Maximum atomic spin moments across a set of crystals of space group I4/mmm that contain oxygen

For 7 crystals of space group I4/mmm that contain oxygen, we collect here the maximum atomic spin moments as calculated with LAK using VASP. We used crystal structures relaxed earlier with PBEsol. The mean atomic mass is included for reference. It follows from the formula and is not an outcome of the calculations.

```
crystal     max. spin moment of an atom (μB)  mean atomic mass (u)
K3Re2Br10O                              1.36                    82
Cs2NiO2                                 1.31                    71
Rb2NiO2                                 1.36                    52
Sr2CdFeO4                               3.49                    51
Sr2VO4                                  0.99                    41
K2NiO2                                  1.34                    34
Na2NiO2                                 1.38                    27
```

No obvious connection between the maximum atomic spin moment and the mean atomic mass emerges from these values.